### Crystals of three elements compared by effective hole mass, minimum direct gap and effective electron mass

We calculate the effective hole mass, minimum direct gap and effective electron mass of 7 crystals of three elements with PBE+D3 in VASP 6.6.1 and collect the values in the table below. The structures come from a prior relaxation with PBE.

```
crystal	structure	hole mass (mₑ)	minimum direct gap (eV)	electron mass (mₑ)
ZnSiN2	R3m	0.535	0.593	0.20
In2Ge2O7	C2/m	1.257	1.739	0.22
CaPbO2	Pmma	0.367	1.539	0.26
CdSeO4	Cmcm	1.701	2.013	0.35
Si3Ge3N8	Pm	1.273	3.011	0.36
CaClF	P6_3/mmc	1.391	5.546	0.55
PbGeO3	R32	0.798	0.989	0.56
```

CaPbO2 shows the smallest effective hole mass, 0.367 mₑ, and CdSeO4 the largest, 1.701 mₑ. A larger effective hole mass tends to go with a larger minimum direct gap. Compare ZnSiN2 with CaPbO2: ZnSiN2 has the larger effective hole mass (0.535 mₑ versus 0.367 mₑ) but the smaller minimum direct gap (0.593 eV versus 1.539 eV).